Computed maximum atomic spin moment and band gap on the k-point mesh, crystals of space group R-3c

VASP 6.6.1 was used with PBE+U to calculate the maximum atomic spin moment and band gap on the k-point mesh of the 13 crystals of space group R-3c tabulated below. A gap below 0.1 eV counts as zero. Not every crystal in this data set has necessarily been made. The calculations do not settle that question, and some entries are purely theoretical.

```
crystal       max. spin moment of an atom (μB)  gap on the k-point mesh (eV)
Gd2Tl3Au6                                  6.9                           0.0
Cs3Gd2Br3Cl6                               6.9                           4.4
Sr3InFeO6                                  4.2                           2.3
Ca3FeRuO6                                  3.9                           0.0
Sr4MnO6                                    3.2                           2.0
Ba3MnZnO6                                  3.1                           2.2
Ca3MnZnO6                                  3.0                           2.4
Sr3CrRhO6                                  3.0                           1.9
Ba3CrRhO6                                  3.0                           2.0
Ca3CrRhO6                                  3.0                           1.8
Sr3CrInO6                                  2.9                           2.5
Ca3LiVO6                                   0.0                           2.0
Sr3LaCoO6                                  0.0                           2.1
```

The maximum atomic spin moment of a crystal here gives little indication of its band gap on the k-point mesh.